### Computed electron affinity, ionisation energy and band gap for films with (100) faces

The table below lists the electron affinity, ionisation energy and band gap of 9 films with (100) faces, as calculated with PBEsol in GPAW.

```
crystal         crystal structure              film  electron affinity (eV)  ionisation energy (eV)  band gap (eV)
MgCdF4(100)                  Cmmm             7.0 Å                     4.7                   8.449          3.770
GeO2(100)                P4_12_12             9.9 Å                     5.2                   8.315          3.073
TiGeO4(100)                  Imm2             3.7 Å                     4.3                   7.960          3.622
AlInP2(100)                 P-4m2             6.0 Å                     5.0                   5.337          0.348
K2S3(100)                  Cmc2_1            14.3 Å                     3.4                   4.740          1.308
SiGe4(100)                   C2/m  17.2 Å, H-capped                     3.8                   4.394          0.643
NaLaCd4P4(100)               P2/m            14.0 Å                     3.4                   4.343          0.919
Ge5C(100)                   I-4m2   5.6 Å, H-capped                     3.8                   3.952          0.167
KC(100)                      Immm             9.3 Å                     0.8                   3.792          2.960
```

The largest electron affinity in the table belongs to GeO2(100) (5.2 eV), the smallest to KC(100) (0.8 eV). Where the ionisation energy is higher, the electron affinity is usually larger too. K2S3(100) and Ge5C(100) form an exception: the higher ionisation energy belongs to K2S3(100) (4.740 eV, compared with 3.952 eV), whereas its electron affinity (3.4 eV) is smaller than that of Ge5C(100) (3.8 eV).